For 15 point defects in crystals that contain copper, the table shows defect formation energy and outward shift of the neighbours. These are results of PBEsol calculations run in GPAW.

| crystal | crystal structure | defect | defect formation energy (eV) | mean outward shift of neighbours (Å) |
|---|---|---|---|---|
| KCu3O2 | R-3m | Cu vacancy, cell of 23 atoms | -0.3 | 0.290 |
| LiCu3 | I4/mmm | Li-on-Cu antisite (site 1 of 2), cell of 32 atoms | 0.0 | 0.027 |
| Ga2Cu | P4/mmm | Cu vacancy, cell of 23 atoms | 0.2 | -0.060 |
| SrCuP | P6_3/mmc | Cu vacancy, cell of 23 atoms | 0.7 | 0.053 |
| Al4CoCu | P4/mmm | Al-on-Cu antisite, cell of 24 atoms | 1.1 | 0.028 |
| AlCuAg | P3m1 | Al vacancy, cell of 26 atoms | 1.1 | -0.032 |
| NiCu7 | Fm-3m | Cu vacancy (next to 12 Cu), cell of 31 atoms | 1.2 | -0.031 |
| Ga5CuSe8 | P-42m | Cu-on-Ga antisite (site 2 of 2), cell of 28 atoms | 1.3 | -0.047 |
| Cu3AgAs4S4 | Pm | As vacancy (site 2 of 4), cell of 23 atoms | 1.3 | -0.113 |
| Al6CuPt2 | P-3m1 | Cu vacancy, cell of 35 atoms | 1.6 | -0.024 |
| ZrCu4Ag | F-43m | Zr-on-Cu antisite, cell of 24 atoms | 1.7 | 0.072 |
| Cu3Se2 | P-42_1m | Cu-on-Se antisite, cell of 30 atoms | 1.7 | 0.001 |
| GaInCu2Te4 | I-4 | In vacancy, cell of 31 atoms | 1.8 | -0.279 |
| MgCuP | Pnma | Cu-on-P antisite, cell of 24 atoms | 1.9 | -0.004 |
| Mg3CuO4 | Pm-3m | O vacancy (next to 6 Mg), cell of 31 atoms | 6.5 | 0.066 |

There is no clear relation between the defect formation energy and the outward shift of the neighbours in this table. The 3 crystals that contain gallium have a mean outward shift of the neighbours of -0.129 Å. The others average 0.028 Å. The Cu vacancy in KCu3O2 has the largest outward shift of the neighbours in the table, at 0.290 Å, and the In vacancy in GaInCu2Te4 the smallest, at -0.279 Å.